# Table of gap between filled and empty levels and maximum atomic spin moment for point defects in crystals that contain aluminium

The values below were calculated, not measured. They cover gap between filled and empty levels and maximum atomic spin moment for 9 point defects in crystals that contain aluminium and were obtained with PBE in CP2K 2026.2. Before these calculations, the structures had been relaxed with LDA.

| crystal | crystal structure | defect | gap between filled and empty levels (eV) | max. spin moment of an atom (μB) |
|---|---|---|---|---|
| ScAlO3 | R3c | Sn-doped, cell of 40 atoms | 0.41 | 0.61 |
| Al3GaO6 | R3 | Ge-doped, cell of 40 atoms | 0.32 | 0.62 |
| Mg2NbAlO6 | R3 | Ge-doped, cell of 40 atoms | 0.22 | 0.26 |
| NbAlO4 | Cmmm | F-doped, cell of 24 atoms | 0.20 | 0.41 |
| GaAlP2 | P-4m2 | 10% Fe | 0.06 | 3.45 |
| La2AlGaO6 | C2/m | Ga vacancy, cell of 39 atoms | 0.00 | 0.31 |
| AlN | wurtzite | N vacancy, cell of 35 atoms | 0.00 | 0.27 |
| Sc2AlInO6 | R3 | Ti-doped, cell of 40 atoms | 0.00 | 0.75 |
| AlGa2InO6 | R3 | In vacancy, cell of 39 atoms | 0.00 | 0.51 |

Across these crystals, the maximum atomic spin moment showed no clear dependence on the gap between filled and empty levels.